Every value in the table below is a calculated one: UPET was used with PET-MAD-S 1.6+D3(BJ) to obtain the mean nearest-neighbour distance and energy above the bulk of 16 sheets that contain selenium.

| crystal | mean nearest-neighbour distance (Å) | energy above the bulk (J/m²) |
|---|---|---|
| W2MoSe2S4 | 2.43 | 0.479 |
| GaIn5Se6 | 2.60 | 0.294 |
| Ga2Se5 | 2.42 | 0.307 |
| ZrSe2 | 2.69 | 0.338 |
| ScInSe3 | 2.58 | 0.438 |
| AlIn3Se4 | 2.53 | 0.347 |
| Ga3TeSe2 | 2.48 | 0.277 |
| Hf3Se2S4 | 2.56 | 0.336 |
| Ga3Te2Se | 2.50 | 0.259 |
| Mo4Se5S3 | 2.45 | 0.425 |
| ZnPbSe2 | 2.57 | 0.278 |
| AlSe | 2.45 | 0.257 |
| Ga2In2TeSe3 | 2.53 | 0.280 |
| SrSbSe2F | 2.58 | 0.496 |
| ZrHf3Se4S4 | 2.58 | 0.333 |
| ScBiSb2Te3Se3 | 2.81 | 0.329 |

At one end of the range is SrSbSe2F, whose energy above the bulk is highest in the table at 0.496 J/m², and at the other end is AlSe, whose energy above the bulk is lowest, at 0.257 J/m². In this table the energy above the bulk and the mean nearest-neighbour distance show no clear relation to each other. The mean energy above the bulk is 0.283 J/m² for the 5 crystals that contain gallium and 0.369 J/m² for all other crystals in the table.